For each of 16 films with (110) faces, the work function and density of states near the Fermi level given in the table were obtained from WC calculations carried out with GPAW 26.7.0. The geometries were taken from an earlier relaxation with PBE.

\begin{tabular}{lrrrr}
\hline
crystal & crystal structure & film & work function (eV) & DOS within 0.2 eV of the Fermi level (states/eV per atom) \\
\hline
ZnAu(110) & CsCl type & 9.0 Å & 4.81 & 0.235 \\
RuSi(110) & CsCl type & 12.5 Å & 5.00 & 0.315 \\
ZrHfN2(110) & P4/mmm & 11.4 Å & 2.38 & 0.322 \\
GePb(110) & zinc blende & 6.8 Å & 4.57 & 0.433 \\
Mg2Zn(110) & C2/c & 8.6 Å & 3.55 & 0.477 \\
HfC(110) & rock salt & 4.9 Å & 3.67 & 0.503 \\
Ga4Ni3(110) & C2/m & 10.9 Å & 4.35 & 0.510 \\
Al2CoRh(110) & P4/mmm & 8.3 Å & 4.93 & 0.528 \\
IrSn4(110) & Ccce & 5.6 Å & 4.34 & 0.560 \\
CoSi2(110) & fluorite & 9.5 Å & 4.96 & 0.579 \\
GaCo(110) & CsCl type & 12.2 Å & 4.94 & 0.602 \\
FeN(110) & zinc blende & 10.5 Å & 5.05 & 0.695 \\
W(110) & – & 11 Å, W at the surface & 4.86 & 0.726 \\
HfPtBi(110) & I4mm & 7.2 Å & 4.03 & 0.736 \\
MoSiGe(110) & I4mm & 4.6 Å & 4.33 & 0.754 \\
Zr2CuOs(110) & P4/mmm & 9.2 Å & 4.01 & 0.779 \\
\hline
\end{tabular}

For the crystals listed, density of states near the Fermi level and work function appear to be unrelated, at least in any clear way. Of all entries, Zr2CuOs(110) has the highest density of states near the Fermi level and ZnAu(110) the lowest density of states near the Fermi level, at 0.779 states/eV per atom and 0.235 states/eV per atom respectively.